Here you find calculated effective hole mass, electron affinity and mean nearest-neighbour distance for 9 single layers. The method is PBE, and the program is VASP.

| crystal | hole mass (mₑ) | electron affinity (eV) | mean nearest-neighbour distance (Å) |
|---|---|---|---|
| SrO | 0.59 | 1.28 | 2.485 |
| CaI2 | 0.61 | 2.82 | 3.163 |
| ZnSn2O3 | 5.05 | 2.91 | 2.109 |
| WMoTe2Se2 | 0.66 | 3.66 | 2.612 |
| PtSnS4 | 0.49 | 4.86 | 2.437 |
| ZrHf3Se8 | 0.18 | 5.02 | 2.686 |
| Zr2Hf2Se3S5 | 0.21 | 5.20 | 2.584 |
| Sn2Se3S | 0.36 | 5.26 | 2.679 |
| ZrSnS4 | 0.34 | 6.27 | 2.571 |

Compare the electron affinity and effective hole mass columns. Mostly, where the electron affinity is larger, the effective hole mass is smaller. Take ZnSn2O3 and SrO. The electron affinity of ZnSn2O3 is larger (2.91 eV vs. 1.28 eV), but its effective hole mass is larger (5.05 mₑ vs. 0.59 mₑ). This goes against the trend.

4 crystals in the table contain sulfur. Their mean electron affinity is 5.40 eV. For the others, the mean is 3.14 eV. The electron affinity is largest for ZrSnS4 (6.27 eV) and smallest for SrO (1.28 eV).